The following table reports the distance to the site's neighbours and maximum gap near the Fermi level of 7 point defects in crystals that contain selenium. All values were computed at the r2SCAN level with GPAW.

| crystal | crystal structure | defect | mean distance to neighbours (Å) | max. gap near the Fermi level (eV) |
|---|---|---|---|---|
| HfSeS | – | I-doped, sheet, cell of 27 atoms | 3.0150 | 1.3 |
| CdSe | wurtzite | 12.5% Sb | 2.7541 | 0.5 |
| MoSe2 | – | 25% V, sheet | 2.4921 | 0.7 |
| Cd3Te2Se | P31m | 8.33% As | 2.5931 | 0.8 |
| WSeS | – | 25% Bi, sheet | 2.8756 | 1.1 |
| YHSe | P-6m2 | Bi-doped, cell of 24 atoms | 3.0359 | 1.7 |
| AlCuSeS | R3m | 14.3% Pt | 2.4132 | 0.4 |

Among the crystals considered, Bi-doped YHSe has the largest maximum gap near the Fermi level (1.7 eV) and AlCuSeS with 14.3% Pt the smallest (0.4 eV). The distance to the site's neighbours tends to be larger where the maximum gap near the Fermi level is larger, although the trend is not strict. An exception is MoSe2 with 25% V: its maximum gap near the Fermi level (0.7 eV) is larger than that of CdSe with 12.5% Sb (0.5 eV), yet its distance to the site's neighbours (2.4921 Å) is smaller than that of CdSe with 12.5% Sb (2.7541 Å).